This table gathers calculated defect formation energy, maximum shift of a host atom and outward shift of the neighbours for 17 point defects in crystals that contain lead. The calculations were done in UPET with PET-OMAD-S.

| crystal | crystal structure | defect | defect formation energy (eV) | max. shift of a host atom (Å) | mean outward shift of neighbours (Å) |
|---|---|---|---|---|---|
| SiGe2Pb | R3m | Pb vacancy, cell of 27 atoms | 0.452 | 0.8 | −0.652 |
| BaPbSO6 | F-43m | S vacancy, cell of 35 atoms | 6.737 | 0.5 | 0.524 |
| CdPb2SeS2 | P3m1 | Se-on-Pb antisite (next to 6 S), cell of 24 atoms | 1.786 | 0.5 | −0.078 |
| Pb4Te2SeS | C2/m | Se-on-Pb antisite (next to 1 S, 2 Se and 3 Te), cell of 32 atoms | 1.869 | 0.4 | −0.036 |
| SiPb2Se4 | P2_1/c | Se vacancy (site 4 of 4), cell of 27 atoms | 1.948 | 0.3 | −0.274 |
| SnPb5Se2S4 | C2/m | Sn-on-Se antisite, cell of 24 atoms | 2.136 | 0.3 | −0.004 |
| SnPbSe2 | Cm | Se-on-Pb antisite (site 3 of 3), cell of 24 atoms | 1.919 | 0.2 | −0.013 |
| Au2PbP2 | Cmcm | P-on-Au antisite (3-fold site), cell of 30 atoms | 0.910 | 0.2 | 0.069 |
| Pb2TeSe | P4mm | Pb vacancy (next to 2 Se and 4 Te), cell of 31 atoms | 1.557 | 0.2 | −0.016 |
| SnPb2Se3 | P2/m | Se vacancy (site 4 of 4), cell of 23 atoms | 2.091 | 0.1 | −0.105 |
| Pb5SeS4 | R-3m | S vacancy (site 1 of 2), cell of 29 atoms | 2.093 | 0.1 | −0.096 |
| SnPb3Se4 | Pm-3m | Pb vacancy, cell of 31 atoms | 1.533 | 0.1 | −0.004 |
| Sn2Pb2SeS3 | Cm | S-on-Se antisite, cell of 32 atoms | −0.049 | 0.1 | −0.060 |
| Pb6SeS5 | P-3m1 | Se-on-S antisite (site 2 of 3), cell of 36 atoms | 0.070 | 0.1 | 0.064 |
| Pb2SeS | R-3m | Pb-on-Se antisite, cell of 28 atoms | 2.459 | 0.1 | 0.036 |
| ZnPd6Pb | P4/mmm | Pd-on-Pb antisite, cell of 32 atoms | 1.308 | 0.1 | −0.049 |
| Si3Ge4Pb | P-4m2 | Si-on-Ge antisite (next to 2 Pb and 2 Si), cell of 32 atoms | 0.154 | 0.0 | −0.038 |

Of the crystals in the table, the S vacancy in BaPbSO6 has the largest outward shift of the neighbours, at 0.524 Å, and the Pb vacancy in SiGe2Pb has the smallest outward shift of the neighbours, at −0.652 Å. Knowing the outward shift of the neighbours of a crystal here tells us little about its defect formation energy. Averaged over the 3 crystals that contain silicon, the outward shift of the neighbours is −0.321 Å. For the rest it is 0.017 Å.